### Crystals that contain lanthanum compared by minimum direct gaps

We calculated the minimum direct gaps of 8 crystals that contain lanthanum with r2SCAN, using VASP 6.6.1, and collected the results in the table below. The crystal structures used here had been relaxed beforehand with LDA. The mean atomic mass in the table comes straight from the formula, not from the calculations.

| crystal | minimum direct gap (eV) | mean atomic mass (u) |
|---|---|---|
| NaLaZr2O6 (Fm-3m) | 3.3 | 44 |
| La2I3Br3 (Amm2) | 2.2 | 112 |
| La2I3Cl3 (Amm2) | 2.2 | 96 |
| La2I3F3 (Amm2) | 2.5 | 89 |
| NaLaZr2O6 (Cm) | 4.2 | 44 |
| LaNbO4 (P-4m2) | 2.3 | 49 |
| Sr2LaNbO6 (Amm2) | 2.5 | 50 |
| NaLaZr2O6 (Amm2) | 4.2 | 44 |

On average, the minimum direct gap is 3.9 eV for the 3 crystals that contain zirconium and 2.3 eV for all others. On the whole, the mean atomic mass goes down as the minimum direct gap goes up: where the minimum direct gap is larger, the mean atomic mass is mostly lower. The trend does not hold for La2I3F3 and LaNbO4. The minimum direct gap is 2.5 eV for La2I3F3 and 2.3 eV for LaNbO4, while the mean atomic mass is 89 u for La2I3F3, which is higher than the 49 u of LaNbO4.